Below you'll find density of states near the Fermi level and substitution energy of 9 point defects in crystals that contain tantalum, as calculated with r2SCAN in VASP 6.6.1.

```
crystal   crystal structure                             defect  DOS within 0.4 eV of the Fermi level (states/eV per atom)  substitution energy (eV)
TaSn3Se8                  –  Nb-doped, sheet, cell of 24 atoms                                                      0.282                      −1.6
TaNbN2                P-6m2          O-doped, cell of 48 atoms                                                      0.134                      −0.8
TiTaSi4                Amm2         Sc-doped, cell of 30 atoms                                                      0.352                       0.0
TiTaWN3                P3m1          C-doped, cell of 24 atoms                                                      0.285                       0.6
Ta2NbC3               P-3m1          W-doped, cell of 24 atoms                                                      0.307                       1.9
Ta2Si                I4/mcm         Pb-doped, cell of 24 atoms                                                      0.533                       3.9
Ta2GaC             P6_3/mmc         Si-doped, cell of 32 atoms                                                      0.381                       4.0
TaC               rock salt         As-doped, cell of 54 atoms                                                      0.266                       5.1
TaN                 WC type         As-doped, cell of 36 atoms                                                      0.045                       5.3
```

No clear trend links density of states near the Fermi level to substitution energy in this set. As-doped TaN has the highest substitution energy here (5.3 eV), and Nb-doped TaSn3Se8 the lowest (−1.6 eV). For the 3 entries that contain carbon, the mean substitution energy comes to 3.7 eV. The remaining crystals average 1.2 eV. All defects here are neutral, with energies given for atoms exchanged with the pure elements.